For this exercise we took 13 crystals of space group P3m1 and calculated their densities of states near the Fermi level with WC, using GPAW. The results are in the table. All structures had been relaxed with r2SCAN before we ran the calculations described here. Note for beginners: the mean atomic mass was obtained from the chemical formula alone, not from the calculations.

| crystal | mean atomic mass (u) | DOS within 0.2 eV of the Fermi level (states/eV per atom) |
|---|---|---|
| InCuSnBi | 126.5 | 0.511 |
| Ni3Pt2Si3Ge2 | 79.6 | 0.463 |
| WMoSi2C4 | 48.0 | 0.455 |
| TiNbWC3 | 60.1 | 0.378 |
| InCdCuO3 | 56.5 | 0.365 |
| ZrNbWC3 | 67.3 | 0.359 |
| HfNbWC3 | 81.9 | 0.353 |
| TaMo2CN2 | 68.8 | 0.348 |
| TaW2CN2 | 98.1 | 0.334 |
| MoSi3C4 | 28.5 | 0.241 |
| Si3C | 24.1 | 0.218 |
| Cd3TeSeS | 96.0 | 0.208 |
| Si4GeSn3 | 67.6 | 0.027 |

The highest density of states near the Fermi level in the table belonged to InCuSnBi, with 0.511 states/eV per atom, and the lowest to Si4GeSn3, with 0.027 states/eV per atom. We also compared the density of states near the Fermi level with the mean atomic mass, but in this table the two showed no clear relation. For the series TiNbWC3 0.378 states/eV per atom, ZrNbWC3 0.359 states/eV per atom, HfNbWC3 0.353 states/eV per atom, we replaced one element by the next one down its group. The density of states near the Fermi level went down at every step.